## Computed mean nearest-neighbour distance and Debye temperature for a set of crystals that contain tantalum

We calculated the mean nearest-neighbour distance and Debye temperature of 6 crystals that contain tantalum at the PET-OMAD-S+D3(BJ) level with UPET. The values are listed in the table below. The mean atomic mass listed in the table is not a calculated quantity but follows directly from the chemical formula.

| crystal | structure | mean atomic mass (u) | mean nearest-neighbour distance (Å) | elastic Debye temperature (K) |
|---|---|---|---|---|
| NaTaSeS | P-6m2 | 79 | 2.58 | 338.5 |
| Ta3SbO10 | Pm | 59 | 1.92 | 420.6 |
| TaNb3P4 | Cc | 73 | 2.49 | 484.6 |
| LiTaO3 | P4/mbm | 47 | 2.04 | 564.6 |
| NaTaO3 | P4/mbm | 50 | 2.07 | 573.9 |
| KTaO3 | cubic perovskite | 54 | 2.15 | 594.8 |

In most cases, a crystal whose Debye temperature is higher has a mean atomic mass that is lower. KTaO3 and LiTaO3 depart from this trend: KTaO3 has the higher Debye temperature (594.8 K against 564.6 K), yet its mean atomic mass is higher (54 u against 47 u). The values of Debye temperature span the interval between 338.5 K, for NaTaSeS, and 594.8 K, for KTaO3.